## Crystals that contain yttrium: band gap and Poisson's ratio

The table below lists the calculated band gap and Poisson's ratio of 8 crystals that contain yttrium, obtained with PBEsol in the unnamed code.

| crystal | band gap (eV) | Poisson's ratio |
|---|---|---|
| LuYCu2 (Heusler) | 0.00 | 0.29 |
| YHfC2 (R-3m) | 0.00 | 0.24 |
| LiYGe (P6_3mc) | 0.00 | 0.17 |
| YGaN2 (P4/mmm) | 0.00 | 0.24 |
| Y2TaP3O (Immm) | 0.00 | 0.32 |
| YSc4InN6 (Pm) | 0.46 | 0.22 |
| YScV2O8 (I-4) | 2.47 | 0.35 |
| YTaO4 (Cmc2_1) | 3.61 | 0.23 |

At the top of the range stands YScV2O8, with a Poisson's ratio of 0.35. At the bottom stands LiYGe, with 0.17. Within this table, band gap and Poisson's ratio show no clear relation. Averaged over the 3 crystals that contain oxygen, the Poisson's ratio comes to 0.30, compared with 0.23 for the rest.

Not all of the crystals here need be makeable, and calculations of this kind cannot settle that. Some exist only on paper.